**Crystals that contain aluminium: computed density of states near the Fermi level and Fermi velocity**

For 16 crystals that contain aluminium, the density of states near the Fermi level and Fermi velocity given here come from PBE calculations run in GPAW. The geometries were relaxed with r2SCAN prior to these calculations. The formula alone fixes the mean atomic mass, so this column is not a computed result.

```
crystal    structure  DOS within 0.2 eV of the Fermi level (states/eV per atom)  mean atomic mass (u)  mean Fermi velocity (×10⁵ m/s)
Ti2AlCu         Cmmm                                                       1.05                  46.6                           2.981
AlRhRuW         P4mm                                                       0.61                 103.7                           5.107
TaAlRu2       P4/mmm                                                       0.23                 102.5                           4.618
TaAlRhRu        P4mm                                                       0.60                 103.0                           4.322
AlWN2           P3m1                                                       0.68                  59.7                           2.429
TiAl3         I4/mmm                                                       0.43                  32.2                           4.639
AlSb            Cmcm                                                       0.42                  74.4                           7.193
HfAl            Cmcm                                                       0.56                 102.7                           4.734
Al2WMo          C2/m                                                       0.52                  83.4                           6.346
NbAlRhRu        P4mm                                                       0.65                  81.0                           4.056
AlSb           I-4m2                                                       0.39                  74.4                          11.359
AlSb       NiAs type                                                       0.37                  74.4                           8.469
AlRhRuMo        P4mm                                                       0.67                  81.7                           4.724
TiAl3           Pmm2                                                       0.67                  32.2                           4.454
Li2AlRh        F-43m                                                       0.33                  35.9                           7.825
TiAl3     Cu3Au type                                                       0.58                  32.2                           5.223
```

AlSb (I-4m2) has the highest Fermi velocity in the table (11.359 ×10⁵ m/s), and AlWN2 has the lowest Fermi velocity (2.429 ×10⁵ m/s). Where the density of states near the Fermi level is higher, the Fermi velocity is mostly lower.

Compare Al2WMo with TaAlRu2: the density of states near the Fermi level is 0.52 states/eV per atom against 0.23 states/eV per atom, while the Fermi velocity is 6.346 ×10⁵ m/s against 4.618 ×10⁵ m/s, so the Fermi velocity of Al2WMo is higher despite its higher density of states near the Fermi level. The mean Fermi velocity is 9.007 ×10⁵ m/s for the 3 crystals that contain antimony and 4.728 ×10⁵ m/s for all others.

Calculations of this kind do not show whether all of these crystals can be made. Some of them exist only on paper.